**Computed electron affinity, band gap and ionisation energy of films with (110) faces**

The table lists electron affinity, band gap and ionisation energy for 9 films with (110) faces, calculated at the RPBE level with Quantum ESPRESSO 7.5. Geometries come from an earlier relaxation with PBEsol.

\begin{tabular}{lrrrrr}
\hline
crystal & crystal structure & film & electron affinity (eV) & band gap (eV) & ionisation energy (eV) \\
\hline
ScCoTe(110) & half-Heusler & 8.4 Å & 3.241 & 0.156 & 3.40 \\
TiO2(110) & I4\_1/amd & 4.0 Å & 3.929 & 1.937 & 5.87 \\
CdSe(110) & zinc blende & 4.3 Å & 3.614 & 1.948 & 5.56 \\
ZnS(110) & zinc blende & 17.1 Å & 3.443 & 2.518 & 5.96 \\
NaBS2(110) & P2\_1/c & 8.5 Å & 2.914 & 2.083 & 5.00 \\
C(110) & diamond & 3.8 Å, H-capped & 1.154 & 2.638 & 3.79 \\
CdTe(110) & zinc blende & 20.6 Å & 3.920 & 1.213 & 5.13 \\
CsF(110) & rock salt & 8.5 Å & 0.875 & 4.148 & 5.02 \\
ZrHfO4(110) & I4\_1/a & 5.4 Å & 2.114 & 2.899 & 5.01 \\
\hline
\end{tabular}

The band gap ranges from 0.156 eV for ScCoTe(110) to 4.148 eV for CsF(110). Electron affinity and band gap tend to move in opposite directions across the table. TiO2(110) and ScCoTe(110) run against this trend. The electron affinity of TiO2(110) is larger (3.929 eV against 3.241 eV), but its band gap is larger (1.937 eV against 0.156 eV).